Crystals that contain tellurium and their volume per atom and density

This table covers 9 crystals that contain tellurium. It gives their volume per atom and density, calculated with SevenNet-l3i5. The program was SevenNet. Unlike the other columns, the mean atomic mass follows from the formula.

```
crystal        structure  volume per atom (Å³)  mean atomic mass (u)  density (g/cm³)
Ga2CuAgTe2Se2         C2                  27.0                    91              5.6
GeSn4Te3S2          I4mm                  29.1                    99              5.7
ReMoTeO9            Amm2                  15.8                    46              4.9
TbTe             WC type                  29.9                   143              8.0
SiTeO4              Cmmm                  11.0                    37              5.6
Li2AuAsTe4         P-42m                  29.9                   100              5.5
Cd3PbTe2Se2           Pm                  35.6                   120              5.6
GaAuTe2             Cmmm                  25.1                   130              8.6
Cr3Te2Se           P-6m2                  22.1                    82              6.1
```

The volume per atom ranges from 11.0 Å³ for SiTeO4 to 35.6 Å³ for Cd3PbTe2Se2. The mean atomic mass and the volume per atom tend to rise together. A higher mean atomic mass usually comes with a larger volume per atom. An exception: GaAuTe2 has a higher mean atomic mass than GeSn4Te3S2 (130 u against 99 u). Its volume per atom is smaller all the same (25.1 Å³ against 29.1 Å³).